11 crystals that contain sodium are listed below with their longitudinal speed of sound and Young's modulus. All values were calculated with vdW-DF-cx in SIESTA 5.4.2.

\begin{tabular}{lrrr}
\hline
crystal & structure & longitudinal speed of sound (km/s) & Young's modulus (GPa) \\
\hline
Na4BrF3 & Pm-3m & 4.56 & 48.4 \\
NaBr & rock salt & 3.41 & 30.4 \\
NaLi2P & Heusler & 6.49 & 68.2 \\
NaGa2TlTe4 & I422 & 3.09 & 48.2 \\
Na4Br3F & Pm-3m & 3.78 & 35.6 \\
KNaAl2Te4 & I422 & 3.22 & 37.2 \\
NaF & rock salt & 5.50 & 72.1 \\
Rb2NaYF6 & Fm-3m & 4.23 & 55.5 \\
NaLi2As & Heusler & 4.75 & 54.8 \\
Na2BrF & P4/mmm & 4.24 & 42.7 \\
Cs2NaYF6 & Fm-3m & 3.64 & 48.3 \\
\hline
\end{tabular}

In most cases, the Young's modulus is higher where the longitudinal speed of sound is higher. One case against the trend: for Na4Br3F the longitudinal speed of sound is 3.78 km/s and the Young's modulus is 35.6 GPa, for NaGa2TlTe4 the longitudinal speed of sound is 3.09 km/s and the Young's modulus is 48.2 GPa. The higher longitudinal speed of sound here comes with the lower Young's modulus.